# Computed minimum direct gap, volume per atom and effective hole mass for a set of crystals that contain yttrium

All entries in the table below, the minimum direct gap, volume per atom and effective hole mass of 16 crystals that contain yttrium, are results of calculations with PBE performed in VASP 6.6.1.

| crystal | minimum direct gap (eV) | volume per atom (Å³) | hole mass (mₑ) |
|---|---|---|---|
| YAlN2 (P-6m2) | 0.3 | 14.2 | 0.169 |
| YSc3Al4N8 (R-3m) | 0.7 | 10.4 | 0.467 |
| Sr2YInTe5 (Cmc2_1) | 0.8 | 34.9 | 0.364 |
| Y5GaN6 (Cm) | 1.0 | 16.5 | 0.434 |
| Y2Sc2Al3N7 (R-3m) | 1.3 | 11.1 | 0.411 |
| YGaN2 (I4_1/amd) | 1.7 | 12.7 | 0.527 |
| CaY2Se4 (spinel) | 2.2 | 31.1 | 0.695 |
| YSc4Al2InN8 (Cm) | 2.4 | 14.1 | 2.515 |
| La2Y2N3F3 (Pm) | 2.4 | 17.3 | 1.220 |
| YTaPb2O6 (Pmm2) | 2.6 | 16.5 | 0.733 |
| YAl2BiO6 (R32) | 2.7 | 10.7 | 1.282 |
| YTaO4 (Cmmm) | 2.7 | 13.5 | 2.428 |
| Y3Al2GaO9 (P-3m1) | 3.1 | 10.6 | 0.762 |
| LaYSc2O6 (P-6m2) | 3.2 | 14.5 | 2.056 |
| YAlO3 (Imma) | 4.4 | 10.4 | 1.003 |
| YScB2O6 (R-3) | 4.5 | 11.2 | 1.642 |

The minimum direct gap and the effective hole mass broadly go together: where the minimum direct gap is larger, the effective hole mass is usually larger as well. One exception is YAlO3: its minimum direct gap of 4.4 eV is larger than that of YSc4Al2InN8 (2.4 eV), but its effective hole mass, 1.003 mₑ, is smaller than the 2.515 mₑ of YSc4Al2InN8. The effective hole mass spans a range from 0.169 mₑ for YAlN2 to 2.515 mₑ for YSc4Al2InN8. Averaged over the 7 crystals that contain oxygen, the effective hole mass is 1.415 mₑ, compared with 0.756 mₑ for the remaining ones.